### Change in volume per atom, density of states near the Fermi level and distance to the site's neighbours of copper-doped crystals

For 8 copper-doped crystals, the change in volume per atom, density of states near the Fermi level and distance to the site's neighbours listed here come from calculations with PBE, carried out in Quantum ESPRESSO.

\begin{tabular}{lrrrrr}
\hline
crystal & crystal structure & defect & change in volume (\%) & DOS within 0.4 eV of the Fermi level (states/eV per atom) & mean distance to neighbours (Å) \\
\hline
NaLiHg & P-6m2 & Cu-doped, cell of 36 atoms & -0.78 & 0.46 & 2.718 \\
CaAg & Cmcm & Cu-doped, cell of 24 atoms & -1.06 & 0.56 & 3.071 \\
FeNiB2 & Amm2 & Cu-doped, cell of 24 atoms & 0.90 & 0.42 & 2.223 \\
Ni7Pt & Fm-3m & Cu-doped, cell of 32 atoms & 0.23 & 1.50 & 2.560 \\
FeNiSi4 & R-3m & Cu-doped, cell of 24 atoms & 1.36 & 0.30 & 2.405 \\
Pt & fcc & Cu-doped, cell of 27 atoms & -0.74 & 1.46 & 2.763 \\
Al2CoRu & Heusler & Cu-doped, cell of 32 atoms & -0.20 & 0.42 & 2.571 \\
Fe & bcc & Cu-doped, cell of 32 atoms & 0.88 & 0.94 & 2.479 \\
\hline
\end{tabular}

As a rule, crystals with a larger change in volume per atom here have a smaller distance to the site's neighbours, though the pattern is not without exceptions. Not every crystal follows suit. Although Cu-doped FeNiSi4 exceeds Cu-doped FeNiB2 in change in volume per atom, with 1.36 % against 0.90 %, its distance to the site's neighbours of 2.405 Å is larger than that of Cu-doped FeNiB2, which is 2.223 Å. A mean distance to the site's neighbours of 2.369 Å for the 3 crystals that contain iron stands against 2.737 Å for all the others. At one end of the range stands Cu-doped CaAg, whose distance to the site's neighbours of 3.071 Å is the largest here. At the other end is Cu-doped FeNiB2, with 2.223 Å.